Worked example: substitution energy and density of states near the Fermi level of point defects in crystals that contain gallium

The values in the table are not measured but calculated: substitution energy and density of states near the Fermi level for 18 point defects in crystals that contain gallium, obtained with PBEsol in VASP 6.6.1.

| crystal | crystal structure | defect | substitution energy (eV) | DOS within 0.4 eV of the Fermi level (states/eV per atom) |
|---|---|---|---|---|
| GaInPt | half-Heusler | Ni-doped, cell of 24 atoms | 0.837 | 0.43 |
| HfTiGa2As2 | C2 | Zr-doped, cell of 36 atoms | -0.484 | 0.33 |
| GaInTe2 | R-3m | Pd-doped, cell of 28 atoms | -0.288 | 0.36 |
| GaIn2Te2Se | P3m1 | Ge-doped, cell of 24 atoms | 0.337 | 0.41 |
| CaGaAgSb2 | P3m1 | In-doped, cell of 30 atoms | 2.070 | 0.30 |
| LiGaAg2 | Heusler | Hg-doped, cell of 32 atoms | 0.385 | 0.27 |
| Li2Ga2InAs | P3m1 | Ge-doped, cell of 36 atoms | 0.228 | 0.28 |
| LaGa2PtIr | Cmme | Zn-doped, cell of 30 atoms | 0.947 | 0.50 |
| NaGa4 | I4/mmm | W-doped, cell of 25 atoms | 3.202 | 0.32 |
| Ga | Cmce | Sn-doped, cell of 32 atoms | 0.193 | 0.24 |
| Ga2InSb2As | P3m1 | Te-doped, cell of 24 atoms | -0.186 | 0.13 |
| GaCo | CsCl type | In-doped, cell of 32 atoms | 1.306 | 0.63 |
| GaB5As3P3 | P3m1 | Pb-doped, cell of 36 atoms | 3.246 | 0.13 |
| GaMo3 | Pm-3n | Zn-doped, cell of 32 atoms | 0.741 | 0.43 |
| GaW3 | Pm-3n | Al-doped, cell of 32 atoms | -0.429 | 0.38 |
| LiGa2Pd | Heusler | Co-doped, cell of 32 atoms | 0.797 | 0.27 |
| MnGa4 | Im-3m | Sn-doped, cell of 30 atoms | 0.639 | 0.39 |
| Ti4AlGa3 | Pmmm | Sn-doped, cell of 32 atoms | 0.535 | 0.75 |

Knowing the substitution energy of a crystal here tells us little about its density of states near the Fermi level. The 4 crystals that contain arsenic have a mean density of states near the Fermi level of 0.22 states/eV per atom. The others have a mean of 0.41 states/eV per atom.